# Crystals of space group C2: mean nearest-neighbour distance, Young's modulus and bulk modulus

Here we collect 7 crystals of space group C2. For each one the table gives the mean nearest-neighbour distance, Young's modulus and bulk modulus, calculated with LDA using the unnamed code.

```
crystal        mean nearest-neighbour distance (Å)  Young's modulus (GPa)  bulk modulus (GPa)
Mg5CdTe6                                     2.864                  68.39               51.56
LaScTaNbO8                                   1.951                 158.11              167.21
Zn2Cd4Te4SeS                                 2.570                  49.25               53.87
Mg2ZnCd2HgTe6                                2.698                  41.04               44.74
LaScTa2O8                                    1.957                 149.01              164.02
In4SeS5                                      2.542                  66.70               82.65
LaScNb2O8                                    1.947                 155.76              166.70
```

Crystals with a higher bulk modulus tend to have a smaller mean nearest-neighbour distance, though not in every case. Compare Mg5CdTe6 with Mg2ZnCd2HgTe6: Mg5CdTe6 has a higher bulk modulus (51.56 GPa versus 44.74 GPa), and still its mean nearest-neighbour distance of 2.864 Å is larger than the 2.698 Å of Mg2ZnCd2HgTe6. Mg5CdTe6 comes out on top in mean nearest-neighbour distance, at 2.864 Å, while LaScNb2O8 sits at the bottom with 1.947 Å.

Some of these crystals exist only on paper, and calculations of this kind do not show whether they can be made.